We calculate mean nearest-neighbour distance, electron affinity, ionisation energy and band gap for 6 single layers with LDA, using CP2K, and list them below.

| crystal | mean nearest-neighbour distance (Å) | electron affinity (eV) | ionisation energy (eV) | band gap (eV) |
|---|---|---|---|---|
| AlTe | 2.585 | 3.42 | 4.940 | 1.524 |
| BiSbN2F2 | 2.079 | 5.15 | 6.815 | 1.669 |
| MnBiSbTe4 | 2.921 | 4.20 | 4.656 | 0.458 |
| AlSe | 2.434 | 3.60 | 5.144 | 1.547 |
| AlS | 2.290 | 3.64 | 5.386 | 1.745 |
| Sn3Se2S4 | 2.575 | 5.38 | 6.588 | 1.208 |

At the top in ionisation energy stands BiSbN2F2 with 6.815 eV, at the bottom MnBiSbTe4 with 4.656 eV. A larger mean nearest-neighbour distance mostly comes with a lower ionisation energy.

Not every pair follows the rule. The mean nearest-neighbour distance of Sn3Se2S4 is larger than that of AlSe, 2.575 Å against 2.434 Å, yet its ionisation energy, 6.588 eV, is higher than that of AlSe, 5.144 eV. The crystals AlTe and Sn3Se2S4 have nearly the same mean nearest-neighbour distance, 2.585 Å and 2.575 Å, but clearly different ionisation energies, 4.940 eV and 6.588 eV. The 3 crystals that contain aluminium have a mean ionisation energy of 5.157 eV, the rest 6.020 eV.